## Crystals of three elements compared by Young's modulus, mean nearest-neighbour distance and bulk modulus

Calculated values only: Young's modulus, mean nearest-neighbour distance and bulk modulus of 12 crystals of three elements, obtained with UPET 0.3.1 at the PET-OMat-S level.

```
crystal                    Young's modulus (GPa)  mean nearest-neighbour distance (Å)  bulk modulus (GPa)
Rb4MoSe4 (P-43m)                            17.6                               2.9063                  13
Li2AgAu (Heusler)                           30.5                               2.7251                  48
ZnFe2Se4 (spinel)                           75.3                               2.4291                  66
SiGe3C (Cm)                                149.3                               2.0852                  90
CaRuO3 (cubic perovskite)                  130.4                               2.1198                 163
LaNiCu4 (Cmmm)                              99.6                               2.5750                 104
SnSiO4 (C222_1)                             36.0                               1.6936                  13
TiTa3O8 (P2/m)                             264.9                               2.0083                 221
Sc2FeSe4 (spinel)                           43.4                               2.5311                  61
Al3InN4 (P4/mmm)                           328.5                               2.0112                 197
Be6Te5Se (Cm)                               99.9                               2.3659                  58
CoNi2Cu2 (I4/mmm)                          184.8                               2.4736                 177
```

At 328.5 GPa, the Young's modulus of Al3InN4 is the highest in the set, while Rb4MoSe4 sits at the bottom with 17.6 GPa. Broadly, where the Young's modulus is higher, the bulk modulus is higher too.

Not every pair fits. Be6Te5Se has 99.9 GPa for the Young's modulus and ZnFe2Se4 has 75.3 GPa, but the bulk modulus of Be6Te5Se (58 GPa) is lower than that of ZnFe2Se4 (66 GPa). Mean Young's modulus: 59.0 GPa for the 4 crystals that contain selenium, 153.0 GPa for all others.